### Calculated volume per atom, effective electron mass, effective hole mass and minimum direct gap of crystals of three elements

For 13 crystals of three elements, the table gives the volume per atom, effective electron mass, effective hole mass and minimum direct gap. These are calculated values, obtained with PBEsol in VASP.

| crystal | volume per atom (Å³) | electron mass (mₑ) | hole mass (mₑ) | minimum direct gap (eV) |
|---|---|---|---|---|
| ZrHfO4 (P2_12_12) | 12.16 | 1.40 | 2.39 | 4.37 |
| RbNaS (P4/nmm) | 27.24 | 0.27 | 1.30 | 2.42 |
| MgCdS2 (I-42d) | 23.60 | 0.21 | 0.50 | 2.10 |
| Sc5InN6 (Cm) | 13.42 | 0.52 | 0.42 | 1.79 |
| Ga4InP5 (I-4m2) | 21.09 | 0.16 | 0.20 | 1.31 |
| Si2PbN4 (Cc) | 11.81 | 0.25 | 1.18 | 1.14 |
| Zn4Te3Se (P-43m) | 26.52 | 0.09 | 0.18 | 1.02 |
| CuAgO (Cmcm) | 13.24 | 5.09 | 0.89 | 1.00 |
| GeSn3O8 (Immm) | 11.51 | 0.18 | 1.37 | 0.89 |
| Cu2WO4 (spinel) | 11.30 | 0.44 | 2.50 | 0.74 |
| Zn4Te3S (Cm) | 25.64 | 0.12 | 0.23 | 0.63 |
| Al3GaSb4 (P3m1) | 29.14 | 0.07 | 0.14 | 0.42 |
| Pb5Te4Se (I4/mmm) | 32.45 | 0.15 | 0.11 | 0.39 |

The volume per atom is largest for Pb5Te4Se, with 32.45 Å³, and smallest for Cu2WO4, with 11.30 Å³. Crystals with a larger volume per atom mostly have a smaller effective hole mass, though the trend is not strict. One exception is RbNaS, with a volume per atom of 27.24 Å³ and an effective hole mass of 1.30 mₑ, compared with Sc5InN6, with a volume per atom of 13.42 Å³ and an effective hole mass of 0.42 mₑ. Its volume per atom is larger, but its effective hole mass is larger. The 4 crystals that contain oxygen have a mean volume per atom of 12.05 Å³, and the others one of 23.43 Å³. With almost equal volume per atom (11.51 Å³ for GeSn3O8, 11.30 Å³ for Cu2WO4), these two still differ clearly in effective hole mass: 1.37 mₑ against 2.50 mₑ.